# Crystals that contain lanthanum: maximum zone-centre phonon frequency without LO shift, elastic constant C12 and shear modulus

We worked through 12 crystals that contain lanthanum in the chgnet package, computing the maximum zone-centre phonon frequency without LO shift, elastic constant C12 and shear modulus of each with CHGNet 0.3.0, and the results went into the table below.

```
crystal,"max. phonon at Γ, no LO shift (cm⁻¹)",C12 (GPa),shear modulus (GPa)
LaIn3 (Cu3Au type),71,43.65,3.3
LaZn (CsCl type),100,41.65,7.8
LaAs (rock salt),64,63.16,11.3
La2O3 (P-3m1),411,120.58,17.3
LaS (rock salt),172,57.34,18.6
K2La2V3O10 (I4/mmm),812,44.59,27.7
LaPrV2O6 (P4/mmm),533,141.02,37.2
La2TiNiO6 (P4/mmm),636,101.92,52.6
La2TiFeO6 (P4/mmm),685,144.06,58.5
KLaSn2O6 (P4/mmm),654,83.75,63.6
La2ScFeO6 (P4/mmm),802,144.48,67.2
NaLaTaAlO6 (F-43m),930,109.29,77.5
```

On the whole, elastic constant C12 and shear modulus moved together here. Where the elastic constant C12 was higher, the shear modulus was mostly higher. La2O3 and KLaSn2O6 were among the cases that broke the trend. With 120.58 GPa, La2O3 had an elastic constant C12 that was higher than the 83.75 GPa of KLaSn2O6, and still its shear modulus of 17.3 GPa was lower than the 63.6 GPa of KLaSn2O6.